**Table of net spin moment per atom outside the frozen 4f shells and formation energy, crystals of four elements**

Scope: 6 crystals of four elements. Quantities: net spin moment per atom outside the frozen 4f shells and formation energy. All were calculated with PBE in VASP 6.6.1.

\begin{tabular}{lrr}
\hline
crystal & net moment per atom, without frozen 4f (μB) & formation energy (eV/atom) \\
\hline
Tm6Hf3V4Pt (P6\_3/mmc) & 0.242 & 0.03 \\
Sm4V4Pd8C (P4/mmm) & 0.000 & -0.20 \\
TbZnIn2Ni12 (Pmm2) & 0.097 & -0.12 \\
Tb9CoNi4Ge8 (Immm) & 0.004 & -0.73 \\
Dy2Ga3Fe14C2 (C2/m) & 1.220 & -0.15 \\
Ho2NiPt7Si (Amm2) & 0.000 & -0.79 \\
\hline
\end{tabular}

- Sorting by formation energy roughly sorts by net spin moment per atom outside the frozen 4f shells too. A higher formation energy mostly means a larger net spin moment per atom outside the frozen 4f shells.
- An exception: Tm6Hf3V4Pt has a higher formation energy than Dy2Ga3Fe14C2 (0.03 eV/atom, -0.15 eV/atom), but a smaller net spin moment per atom outside the frozen 4f shells (0.242 μB, 1.220 μB).
- Mean net spin moment per atom outside the frozen 4f shells: 0.034 μB for the 3 crystals that contain nickel, 0.487 μB for the rest.